Crystals that contain scandium: elastic constant C11 and Debye temperature

This table holds elastic constant C11 and Debye temperature for 6 crystals that contain scandium. The values come from PET-MAD-S 1.6 calculations run in UPET.

```
crystal,structure,C11 (GPa),elastic Debye temperature (K)
ScN,rock salt,425.9,918.0
Sc5InN6,P4/mmm,408.9,787.1
Sc3InN4,R-3m,402.8,729.3
Sc2InN3,I4/mmm,387.1,688.6
Sc3PbC,Pm-3m,195.4,409.9
LiSc,CsCl type,74.1,399.1
```

For the Debye temperature, the two ends of the table are LiSc at 399.1 K and ScN at 918.0 K. Sorted by Debye temperature, the crystals stand in exactly the same order as sorted by elastic constant C11, without exception.